Using UPET 0.3.1 with PET-OMAD-S, the density and volume per atom were calculated for 18 crystals of three elements. The table below shows what came out. We should keep in mind that the mean atomic mass is not a calculated result. It is simply read off from the formula.

| crystal | density (g/cm³) | mean atomic mass (u) | volume per atom (Å³) |
|---|---|---|---|
| LiMgP (Pnma) | 1.93 | 21 | 17.9 |
| MoSi7C8 (R3m) | 3.80 | 24 | 10.6 |
| MgZnF4 (I4_1md) | 4.05 | 28 | 11.3 |
| InP2N3 (Cm) | 4.20 | 36 | 14.4 |
| InH2Cl (P6/mmm) | 4.24 | 38 | 14.9 |
| Li6AlIn5 (P3m1) | 4.75 | 54 | 18.7 |
| TeSeO4 (Ima2) | 4.85 | 45 | 15.4 |
| ZrTiO4 (P2_12_12) | 5.01 | 34 | 11.2 |
| MgZn3Te4 (I-42m) | 5.18 | 91 | 29.3 |
| In4As3P (Amm2) | 5.39 | 89 | 27.5 |
| Sc3Ga2N5 (I4/mmm) | 5.41 | 34 | 10.6 |
| LiMg2Hg (Heusler) | 5.65 | 64 | 18.8 |
| ZrHfO4 (Pmmm) | 7.37 | 56 | 12.5 |
| SnPb3Se4 (Pm-3m) | 7.84 | 132 | 27.9 |
| YCdAg2 (Heusler) | 8.57 | 104 | 20.2 |
| Y2Pd2Pb (P4/mbm) | 9.12 | 120 | 21.8 |
| ZrHf3O8 (P-42m) | 9.56 | 63 | 10.9 |
| Hf3WO8 (Pmmm) | 11.29 | 71 | 10.4 |

As a rule, crystals with a higher density also have a higher mean atomic mass, though the rule does not hold in every case. Sc3Ga2N5 does not follow this pattern. Its density of 5.41 g/cm³ is higher than the 4.75 g/cm³ of Li6AlIn5, yet its mean atomic mass, 34 u, is lower than that of Li6AlIn5 (54 u). Density is the mean atomic mass divided by the volume per atom. For Li6AlIn5 the volume per atom is 18.7 Å³, while for Sc3Ga2N5 it is 10.6 Å³. This difference in volume explains why Li6AlIn5 is less dense than Sc3Ga2N5, even with its heavier atoms. Of all the crystals in the table, Hf3WO8 has the highest density, at 11.29 g/cm³, and LiMgP has the lowest density, at 1.93 g/cm³. It is instructive to compare In4As3P with Sc3Ga2N5. Their density is almost the same (5.39 g/cm³ and 5.41 g/cm³), yet the mean atomic mass is 89 u for In4As3P and 34 u for Sc3Ga2N5.